Listed below are the calculated density and volume per atom of 12 crystals that contain nitrogen. The calculations were done with PBEsol in VASP. The column with the mean atomic mass contains no calculated values. These follow from the formula of each crystal.

```json
[
  {"crystal": "BiN", "structure": "P4/nmm", "density (g/cm³)": 9.50, "volume per atom (Å³)": 19.5, "mean atomic mass (u)": 111},
  {"crystal": "GaAs3N4", "structure": "P-43m", "density (g/cm³)": 5.14, "volume per atom (Å³)": 14.2, "mean atomic mass (u)": 44},
  {"crystal": "GaInN2", "structure": "P3m1", "density (g/cm³)": 6.59, "volume per atom (Å³)": 13.4, "mean atomic mass (u)": 53},
  {"crystal": "Ga2InN3", "structure": "P3m1", "density (g/cm³)": 6.46, "volume per atom (Å³)": 12.7, "mean atomic mass (u)": 49},
  {"crystal": "Ga3InN4", "structure": "Cm", "density (g/cm³)": 6.40, "volume per atom (Å³)": 12.3, "mean atomic mass (u)": 48},
  {"crystal": "YAl3N4", "structure": "Cmc2_1", "density (g/cm³)": 3.91, "volume per atom (Å³)": 12.0, "mean atomic mass (u)": 28},
  {"crystal": "Al3InN4", "structure": "Pm", "density (g/cm³)": 4.50, "volume per atom (Å³)": 11.6, "mean atomic mass (u)": 31},
  {"crystal": "RuN", "structure": "zinc blende", "density (g/cm³)": 8.39, "volume per atom (Å³)": 11.4, "mean atomic mass (u)": 58},
  {"crystal": "Ga3AlN4", "structure": "Pm", "density (g/cm³)": 5.44, "volume per atom (Å³)": 11.1, "mean atomic mass (u)": 37},
  {"crystal": "AlN", "structure": "P6_3mc", "density (g/cm³)": 3.25, "volume per atom (Å³)": 10.5, "mean atomic mass (u)": 20},
  {"crystal": "Cr2N", "structure": "P-31m", "density (g/cm³)": 6.99, "volume per atom (Å³)": 9.3, "mean atomic mass (u)": 39},
  {"crystal": "BH12C3N", "structure": "R3m", "density (g/cm³)": 0.90, "volume per atom (Å³)": 7.9, "mean atomic mass (u)": 4}
]
```

In most cases, a higher mean atomic mass goes together with a higher density. A comparison of Ga2InN3 with Cr2N runs against this tendency: Ga2InN3 has a higher mean atomic mass (49 u against 39 u), and yet its density, 6.46 g/cm³, is lower than the 6.99 g/cm³ of Cr2N. The atoms of Ga2InN3 are heavier on average, yet it is less dense than Cr2N. They occupy more space (12.7 Å³ against 9.3 Å³ per atom), and density is mean atomic mass over volume per atom. The 4 crystals that contain aluminium have a mean density of 4.28 g/cm³, compared with 6.30 g/cm³ for the remaining crystals.